For 9 films that contain gallium we calculated the mean nearest-neighbour distance, work function and band gap with PBE, using the unnamed code, and the results are collected in the following table.

```
crystal           crystal structure                    film  mean nearest-neighbour distance (Å)  work function (eV)  band gap (eV)
Ca3Al2GaSb(100)                Imm2                   4.3 Å                                 2.84                 3.6            0.0
Al2GaPtRu2(100)                Cmmm                   4.2 Å                                 2.60                 4.8            0.0
GaIn5Pt3(100)                 I-4m2                   4.5 Å                                 2.69                 4.3            0.0
Ga3CoPt2(001)                     –  8 Å, Co at the surface                                 2.46                 4.7            0.0
GaIn4Bi3As2(100)              I-4m2                   6.9 Å                                 2.77                 4.2            0.0
AlGa2P2N(010)                     –  12 Å, N at the surface                                 2.15                 4.9            0.0
Mn2AlGa(110)                   Pmmm                   8.7 Å                                 2.61                 4.6            0.0
Mn3Ga2Fe3(111)                    –  8 Å, Mn at the surface                                 2.57                 4.4            0.0
GaAg2Sn(11-20)                P-6m2                   8.1 Å                                 2.75                 4.1            0.0
```

Of the crystals in the table, Ca3Al2GaSb(100) has the largest mean nearest-neighbour distance, at 2.84 Å, and AlGa2P2N(010) has the smallest mean nearest-neighbour distance, at 2.15 Å. Crystals with a larger work function mostly have a smaller mean nearest-neighbour distance. Al2GaPtRu2(100) and Ga3CoPt2(001) go against this. Although Al2GaPtRu2(100) has the larger work function of the two, 4.8 eV against 4.7 eV, its mean nearest-neighbour distance is larger, 2.60 Å against 2.46 Å.